The following table contains calculated values of the formation energy and mean nearest-neighbour distance for 15 crystals that contain indium. The calculations were performed in VASP with PBEsol. The mean atomic mass is included for reference. It is determined by the formula, not by the calculations.

| crystal | structure | mean atomic mass (u) | formation energy (eV/atom) | mean nearest-neighbour distance (Å) |
|---|---|---|---|---|
| InCu7O4 | C2/m | 52.0 | -0.4221 | 1.8807 |
| YSc2Ga4InN8 | I-4m2 | 42.8 | -0.8337 | 2.0160 |
| GaIn3N4 | P3m1 | 58.8 | -0.1235 | 2.0723 |
| AlGaIn10N12 | I-42m | 58.9 | -0.1635 | 2.1005 |
| Sc5In2N7 | I4/mmm | 39.5 | -1.4130 | 2.2315 |
| InTlSbN | P3m1 | 113.7 | 0.2248 | 2.3846 |
| In2CuP | Cmcm | 81.0 | 0.0243 | 2.5118 |
| Ga3InSb2As2 | Pm | 89.7 | -0.1587 | 2.5268 |
| Al2GaInSe6 | P-6m2 | 71.2 | -0.3890 | 2.5781 |
| InCu2Sb | P-6m2 | 90.9 | -0.0357 | 2.5825 |
| Al3In3Sb5P | Pm | 88.8 | -0.1070 | 2.6251 |
| In8Sb7As | R3 | 115.4 | -0.0240 | 2.7793 |
| In2Te3 | P6_1 | 122.5 | -0.2397 | 2.7921 |
| InCu | P4/mmm | 89.2 | 0.1274 | 2.8114 |
| In4Te3 | R-3m | 120.3 | -0.2468 | 3.0524 |

At 3.0524 Å, the mean nearest-neighbour distance of In4Te3 is the largest in this set. That of InCu7O4, at 1.8807 Å, is the smallest. The data indicate that mean atomic mass and mean nearest-neighbour distance tend to increase together. A higher mean atomic mass is mostly accompanied by a larger mean nearest-neighbour distance. One exception is InTlSbN, compared with Al3In3Sb5P. Although the mean atomic mass of InTlSbN is higher (113.7 u against 88.8 u), its mean nearest-neighbour distance (2.3846 Å) is smaller than that of Al3In3Sb5P (2.6251 Å).